Crystals of space group Cmmm: band gaps

The following table holds calculated values. It gives the band gaps for 8 crystals of space group Cmmm. The calculations used LDA in SIESTA. Before these calculations, the structures were relaxed with another method. That method was PBE. Unlike the other columns, the mean atomic mass does not come from the calculations. It is read off the formula.

```
crystal      mean atomic mass (u)  band gap (eV)
Co2NiPt                     92.91          0.000
CoCu2Pt                     95.28          0.000
Fe4Co3Pt                    74.41          0.000
TiNb3O8                     37.88          0.000
Ba2ZrHfS3O3                 68.86          0.855
ScNbO4                      33.64          1.904
Ta2O5                       63.13          1.908
MgNb2O6                     34.01          2.079
```

Where the mean atomic mass is higher, the band gap is usually smaller. Ba2ZrHfS3O3 and TiNb3O8 form an exception. Ba2ZrHfS3O3 has the higher mean atomic mass of the two, with 68.86 u against 37.88 u. Its band gap, however, is larger, with 0.855 eV against 0.000 eV. Of the crystals in the table, 5 contain oxygen. For these, the band gap averages 1.349 eV. For the rest, it averages 0.000 eV.